Calculated band gap and shortest interatomic distance of crystals of two elements

Calculated values of band gap and shortest interatomic distance follow for 7 crystals of two elements. Method: r2SCAN. Program: unnamed code.

| crystal | band gap (eV) | shortest distance (Å) |
|---|---|---|
| NaI (CsCl type) | 3.1 | 3.50 |
| LaAs (rock salt) | 0.1 | 3.10 |
| Ca3P2 (P-3m1) | 1.7 | 2.80 |
| MgSe (rock salt) | 2.5 | 2.74 |
| TiP (CsCl type) | 0.0 | 2.66 |
| NbP (I4_1md) | 0.0 | 2.54 |
| Mo3Si (Pm-3n) | 0.0 | 2.44 |

The tendency is for the shortest interatomic distance to be larger in crystals whose band gap is larger. Not every pair follows the tendency. MgSe has a larger band gap than LaAs (2.5 eV and 0.1 eV), but its shortest interatomic distance is smaller (2.74 Å and 3.10 Å).